Below are density of states near the Fermi level and work function for 6 films with (001) faces. All numbers come from our own PW91 calculations in SIESTA 5.4.2. Before these calculations, another method, PBEsol, relaxes the crystal structures.

| crystal | crystal structure | film | DOS within 0.2 eV of the Fermi level (states/eV per atom) | work function (eV) |
|---|---|---|---|---|
| Cu3Au2(001) | C2/m | 11.1 Å | 0.29 | 4.535 |
| FeGe(001) | P2_13 | 4.6 Å | 0.83 | 4.501 |
| Co(001) | fcc | 5.2 Å | 1.45 | 4.377 |
| MoB(001) | Cmcm | 4.6 Å | 0.80 | 4.089 |
| MoGe2(001) | Pnma | 17.1 Å | 0.31 | 3.698 |
| W3Mo2(001) | C2/m | 10.0 Å | 0.70 | 3.468 |

For the work function, Cu3Au2(001) leads the table with 4.535 eV, and W3Mo2(001) comes last with 3.468 eV. For this set, knowing the work function tells us little about the density of states near the Fermi level. The work function hardly separates Cu3Au2(001) (4.535 eV) from FeGe(001) (4.501 eV). The density of states near the Fermi level does, with 0.29 states/eV per atom against 0.83 states/eV per atom.